## Calculated refractive index and band gap of crystals of three elements

The refractive index and band gap of 7 crystals of three elements appear in the table that follows. They come from calculations with PBE+D3(BJ), carried out in VASP. The crystal structures had been relaxed beforehand with PBEsol. The mean atomic mass is simply worked out from the formula, and so stands apart from the calculated values.

\begin{tabular}{lrrr}
\hline
crystal & mean atomic mass (u) & long-wavelength refractive index & band gap (eV) \\
\hline
NaH2N (Fddd) & 9.8 & 1.601 & 1.960 \\
KB3H3 (Fm-3m) & 10.7 & 1.704 & 4.968 \\
CsRbCl2 (P4/mmm) & 72.3 & 1.555 & 4.842 \\
LiH2N (Fddd) & 5.7 & 1.656 & 3.369 \\
CsB3H3 (Fm-3m) & 24.1 & 1.683 & 4.217 \\
KMgF3 (cubic perovskite) & 24.1 & 1.438 & 7.274 \\
Mg2BrCl3 (P-6m2) & 39.1 & 1.680 & 2.944 \\
\hline
\end{tabular}

Setting the mean atomic mass against the refractive index, we find no consistent pattern in these crystals. The highest refractive index in the table belongs to KB3H3, at 1.704, and the lowest to KMgF3, at 1.438.

It is usual for band gaps from PBE+D3(BJ) to fall below the measured values.